Crystals that contain boron: minimum direct gaps

The following table gives minimum direct gaps for 10 crystals that contain boron. The values were obtained from evGW0@PBEsol calculations performed with VASP 6.6.1. Prior to these calculations, all structures were relaxed using r2SCAN. The mean atomic mass requires no calculation beyond the formula and is given for reference.

| crystal | structure | minimum direct gap (eV) | mean atomic mass (u) |
|---|---|---|---|
| B3Sb2As | P3m1 | 1.77 | 58.48 |
| GaPbBO4 | Pnma | 4.82 | 50.25 |
| B5SbAs4 | R3m | 2.50 | 47.55 |
| AgSnBO4 | I-4 | 3.32 | 43.06 |
| BaGaBO4 | Pnma | 5.82 | 40.27 |
| B5As4P | R3m | 3.34 | 38.47 |
| AgGeBO4 | I-4 | 4.97 | 36.47 |
| AgSiBO4 | I-4 | 5.94 | 30.11 |
| BP | zinc blende | 4.44 | 20.89 |
| CuBC4N4 | P-43m | 5.91 | 17.84 |

Of all entries, the minimum direct gap is largest for AgSiBO4, at 5.94 eV, and smallest for B3Sb2As, at 1.77 eV. As a rule, though not without exception, the crystals with a larger minimum direct gap show a lower mean atomic mass.

The tendency does not hold for BaGaBO4 compared with BP. Although the minimum direct gap of BaGaBO4 is larger, 5.82 eV as opposed to 4.44 eV, its mean atomic mass of 40.27 u is higher than the 20.89 u of BP. The group series AgSiBO4 5.94 eV, AgGeBO4 4.97 eV, AgSnBO4 3.32 eV shows a steady decrease in minimum direct gap from each member to the next.